Below are volume per atom, density and density of states near the Fermi level of 9 crystals of two elements, calculated with HSEsol using VASP.

| crystal | structure | volume per atom (Å³) | density (g/cm³) | DOS within 0.2 eV of the Fermi level (states/eV per atom) |
|---|---|---|---|---|
| Au3Sn | Fm-3m | 18.501 | 15.9 | 0.2 |
| NbPt | CsCl type | 16.385 | 14.6 | 1.0 |
| Pd3Sn | Fm-3m | 15.598 | 11.7 | 0.3 |
| PdTe | rock salt | 20.620 | 9.4 | 0.5 |
| PdTe | NiAs type | 20.713 | 9.4 | 0.4 |
| Cu3Sn | Fm-3m | 13.907 | 9.2 | 0.2 |
| PdTe | zinc blende | 25.744 | 7.5 | 0.6 |
| TaAl3 | I4/mmm | 15.386 | 7.1 | 0.1 |
| NbAl3 | I4/mmm | 15.452 | 4.7 | 0.1 |

As a rule, the entries with a higher density of states near the Fermi level are also those with a larger volume per atom. The trend does not hold for NbPt and PdTe (NiAs type). Although the density of states near the Fermi level of NbPt is higher (1.0 states/eV per atom versus 0.4 states/eV per atom), its volume per atom is smaller (16.385 Å³ versus 20.713 Å³).